# Band gap and lattice parameter a in crystals of space group I4/mcm that contain sulfur, calculated values

Below are 7 crystals of space group I4/mcm that contain sulfur. For each, the table gives band gap and lattice parameter a as calculated with PBEsol in the unnamed plane-wave code.

\begin{tabular}{lrr}
\hline
crystal & band gap (eV) & a (Å) \\
\hline
PbS2 & 0.00 & 6.0715 \\
InS & 0.00 & 7.6783 \\
TlS & 0.24 & 7.7106 \\
InTlS2 & 0.65 & 7.7328 \\
CsInS2 & 2.12 & 8.2453 \\
KInS2 & 2.15 & 7.7047 \\
RbInS2 & 2.15 & 7.9498 \\
\hline
\end{tabular}

A larger lattice parameter a mostly goes with a larger band gap in this table. InTlS2 goes against this: its lattice parameter a is larger than that of KInS2 (7.7328 Å against 7.7047 Å), yet its band gap is smaller (0.65 eV against 2.15 eV). Down one group: KInS2 7.7047 Å, RbInS2 7.9498 Å, CsInS2 8.2453 Å. The lattice parameter a rises at each step.